Calculations with r2SCAN in GPAW gave the densities of states near the Fermi level of the 7 crystals that contain ruthenium listed here. The geometries used here came from an earlier relaxation with PBE. Unlike the other columns, the mean atomic mass was derived from the formula rather than calculated.

```
crystal,structure,mean atomic mass (u),DOS within 0.2 eV of the Fermi level (states/eV per atom)
RuMoN2,P3m1,56.3,0.65
Al3Co2CuRu2,P2/m,58.1,0.82
LiGa2Ru,Heusler,61.9,0.42
IrRu3Si4,Pm,76.0,0.46
LaRu2Si2,I4/mmm,79.4,0.41
TiRu2Mo,P4/mmm,86.5,0.72
TiTaCoRu,P4mm,97.2,0.48
```

The highest density of states near the Fermi level was calculated for Al3Co2CuRu2, at 0.82 states/eV per atom, and the lowest density of states near the Fermi level for LaRu2Si2, at 0.41 states/eV per atom. No clear relation between the density of states near the Fermi level and the mean atomic mass appeared in this table.